The following table covers 13 point defects in crystals that contain bismuth. Their change in volume per atom and distance to the site's neighbours are not measured values but results of SevenNet-0+D3(BJ) calculations that I carried out with SevenNet.

| crystal | crystal structure | defect | change in volume (%) | mean distance to neighbours (Å) |
|---|---|---|---|---|
| BiSe | P-3m1 | S-doped, cell of 36 atoms | −0.50 | 2.77 |
| LiScBi2O7 | C2 | 7.14% N | 0.55 | 2.16 |
| Bi6TeSe5 | P3m1 | P-doped, cell of 36 atoms | −0.77 | 2.76 |
| YBi2SbS6 | Cm | 8.33% Br | 3.44 | 3.10 |
| AlBiO3 | R3c | Ti-doped, cell of 40 atoms | 2.39 | 1.97 |
| Bi3SbTe3Se3 | Cm | Sn-doped, cell of 30 atoms | −0.54 | 3.04 |
| BiSb3Te5Se | R3m | Ti-doped, cell of 30 atoms | −1.56 | 2.78 |
| Bi3SbTe5Se | P1 | Pb-doped, cell of 30 atoms | 0.09 | 3.16 |
| BiSbTe2Se | C2/m | 12.5% Br | 0.21 | 3.04 |
| MnBi2Te2Se2 | Cm | S-doped, cell of 28 atoms | −0.37 | 2.77 |
| BiSb3Te6 | R3m | 16.7% P | −5.78 | 2.72 |
| BiSbSe3 | R3m | 25% Cd, −0.5% biaxial strain in the (0001) plane | −1.78 | 2.87 |
| Bi3Te2S | P-3m1 | 6.25% Se | −0.57 | 3.13 |

Of the crystals in the table, Pb-doped Bi3SbTe5Se has the largest distance to the site's neighbours (3.16 Å) and Ti-doped AlBiO3 the smallest (1.97 Å). In this table, the distance to the site's neighbours and the change in volume per atom show no clear relation to each other.